**Crystals that contain oxygen: formation energy and band gap**

For 13 crystals that contain oxygen I calculated formation energy and band gap with PBEsol. The runs were done in Quantum ESPRESSO, and the results are in the table. Note on the mass column: it is determined by the formula and involves no calculation.

| crystal | structure | mean atomic mass (u) | formation energy (eV/atom) | band gap (eV) |
|---|---|---|---|---|
| GaFeO3 | cubic perovskite | 34.7 | −0.95 | 0.0 |
| YScTa2O8 | P2 | 52.0 | −3.30 | 4.2 |
| Mg2ZrTiO6 | R3 | 28.4 | −3.11 | 3.9 |
| SiPb6O8 | P6_3mc | 93.3 | −1.49 | 2.3 |
| LiVO2 | R-3m | 22.5 | −2.33 | 0.0 |
| Li2O | rutile | 10.0 | −1.82 | 3.5 |
| CO2 | P6_322 | 14.7 | −0.79 | 5.6 |
| LaBi3O8 | Cm | 74.5 | −1.46 | 0.8 |
| V3MoO8 | P2/m | 31.4 | −2.34 | 0.0 |
| BaSrHfTiO6 | Pmm2 | 54.7 | −3.35 | 2.5 |
| Ca2SeSO2 | R3m | 37.2 | −1.73 | 0.0 |
| BaRu2PbO6 | P4/mmm | 64.3 | −1.42 | 0.0 |
| ScVCd2O6 | P4/mmm | 41.7 | −1.87 | 0.0 |

I see no consistent connection between band gap and mean atomic mass in these data. 3 of the crystals contain vanadium. Their mean band gap is 0.0 eV, compared with 2.3 eV for the rest.